Scope: 8 crystals that contain calcium. Quantities: band gap, volume per atom and formation energy. Method: AM05, run in Quantum ESPRESSO 7.5. Mean atomic mass is derived from the formula, not from the calculations.

| crystal | structure | band gap (eV) | volume per atom (Å³) | formation energy (eV/atom) | mean atomic mass (u) |
|---|---|---|---|---|---|
| Ca2AuBrO2 | R-3m | 2.894 | 19.7 | -2.0221 | 64.84 |
| Ca2BiI | P3m1 | 1.544 | 39.6 | -1.1319 | 104.01 |
| CaLiP | P-62m | 1.287 | 19.0 | -1.0133 | 26.00 |
| BaCaLi2As2 | P-3m1 | 0.498 | 23.1 | -0.9933 | 56.86 |
| Ca3SbAs | Pm-3m | 0.396 | 32.1 | -0.8822 | 63.38 |
| CaCdAu2 | Heusler | 0.000 | 20.4 | -0.5085 | 136.61 |
| CaCdPd2 | Heusler | 0.000 | 18.4 | -0.5080 | 91.33 |
| CaCdPt2 | Heusler | 0.000 | 18.2 | -0.4508 | 135.66 |

Averaged over the 3 crystals that contain cadmium, the band gap is 0.000 eV. Over the remaining crystals it is 1.324 eV. Crystals with a larger band gap mostly have a lower formation energy.